The table below collects the calculated minimum direct gaps of 14 crystals that contain gallium, obtained with HSE03 in VASP 6.6.1. All structures had first been relaxed with PBE. The mean atomic mass is given by the chemical formula alone and was not calculated. These calculations leave open whether all of the crystals can be made. Some of them exist only on paper.

```
crystal	structure	minimum direct gap (eV)	mean atomic mass (u)
Ga3SbAsP	Imm2	0.729	72.80
Ga3AlAs4	Amm2	1.078	66.98
Ga2In3P5	I-4m2	1.376	63.88
Ga3Sb2P5	R3m	0.708	60.76
Ga8AsP7	F-43m	1.965	53.10
LuGa2InO6	R3	3.696	52.52
Al2GaAsP2	P3m1	2.178	43.43
ScGa2InO6	R3	3.967	39.52
Ga3B2P5	R3m	1.510	38.57
AlGa5N6	P31m	3.136	38.30
ScGaN2	Pmmn	2.502	35.67
ScAlGa2N4	Pm	3.639	33.43
GaAlN2	Pmn2_1	3.640	31.18
KGaF4	I-4m2	7.202	30.80
```

In general, a larger minimum direct gap goes with a lower mean atomic mass, though not in every case. For LuGa2InO6, the minimum direct gap of 3.696 eV exceeds the 2.502 eV of ScGaN2, yet its mean atomic mass is higher, 52.52 u against 35.67 u, contrary to the trend. Splitting the table, the 6 crystals that contain phosphorus average 1.411 eV in minimum direct gap, and the rest 3.607 eV. Similar in minimum direct gap (3.696 eV and 3.639 eV), the crystals LuGa2InO6 and ScAlGa2N4 nonetheless differ markedly in mean atomic mass, at 52.52 u and 33.43 u. Of the crystals listed, KGaF4 has the largest minimum direct gap, 7.202 eV, and Ga3Sb2P5 the smallest, 0.708 eV.